## Calculated lattice parameter a, density and lattice parameter b of crystals of space group C222_1 that contain arsenic

The table below lists the lattice parameter a, density and lattice parameter b of 7 crystals of space group C222_1 that contain arsenic, as calculated with GFN1-xTB in tblite. No calculation enters the mean atomic mass, which is determined by the formula of each crystal.

| crystal | a (Å) | density (g/cm³) | mean atomic mass (u) | b (Å) |
|---|---|---|---|---|
| Ga2InAs3 | 5.80 | 5.5 | 79.84 | 17.22 |
| In3As2P | 6.04 | 5.3 | 87.55 | 18.09 |
| In3AsP2 | 6.00 | 4.9 | 80.22 | 17.99 |
| AlGa2As3 | 5.70 | 4.7 | 65.20 | 17.11 |
| Ga3AsP2 | 5.68 | 4.2 | 57.67 | 17.04 |
| Al3As2P | 5.56 | 3.4 | 43.63 | 16.67 |
| Al3AsP2 | 5.55 | 2.8 | 36.30 | 16.66 |

Of all entries, the lattice parameter a is largest for In3As2P and smallest for Al3AsP2, the values being 6.04 Å and 5.55 Å respectively. There is no exception to the rule that the ordering by lattice parameter a matches the ordering by lattice parameter b here.